Point defects in crystals that contain arsenic: outward shift of the neighbours and density of states near the Fermi level

For each of 9 point defects in crystals that contain arsenic, the table gives outward shift of the neighbours and density of states near the Fermi level. Values are results of PBE calculations carried out with the unnamed plane-wave code.

```
crystal   crystal structure                                               defect  mean outward shift of neighbours (Å)  DOS within 0.4 eV of the Fermi level (states/eV per atom)
Ca3VAs2C              P-6m2                   As-on-C antisite, cell of 28 atoms                                   0.5                                                       0.65
Nb4AsP3                  C2            P vacancy (site 1 of 2), cell of 31 atoms                                   0.0                                                       0.41
WAs2                   C2/m                          W vacancy, cell of 35 atoms                                   0.0                                                       0.40
Ta2AsP                 Imm2  Ta vacancy (next to 4 As and 2 P), cell of 35 atoms                                  -0.1                                                       0.37
Zr2As3P                  Pm            P vacancy (7-fold site), cell of 23 atoms                                   0.0                                                       0.32
BaAg2As2             I4/mmm                  Ag-on-As antisite, cell of 25 atoms                                   0.0                                                       0.30
SrCu4As2               R-3m                         Sr vacancy, cell of 27 atoms                                   0.0                                                       0.24
GaB6As                   C2          B vacancy (site 11 of 12), cell of 31 atoms                                  -0.2                                                       0.12
Ga2SbAs                 R3m                         Sb vacancy, cell of 51 atoms                                  -0.3                                                       0.11
```

In this table the density of states near the Fermi level is highest for the As-on-C antisite in Ca3VAs2C and lowest for the Sb vacancy in Ga2SbAs, with values of 0.65 states/eV per atom and 0.11 states/eV per atom. The outward shift of the neighbours and the density of states near the Fermi level broadly rise together: a larger outward shift of the neighbours usually comes with a higher density of states near the Fermi level. The tendency does not hold for the Sr vacancy in SrCu4As2 compared with the Ta vacancy in Ta2AsP. With a larger outward shift of the neighbours (0.0 Å, against -0.1 Å for the Ta vacancy in Ta2AsP), the Sr vacancy in SrCu4As2 has a lower density of states near the Fermi level, 0.24 states/eV per atom against 0.37 states/eV per atom.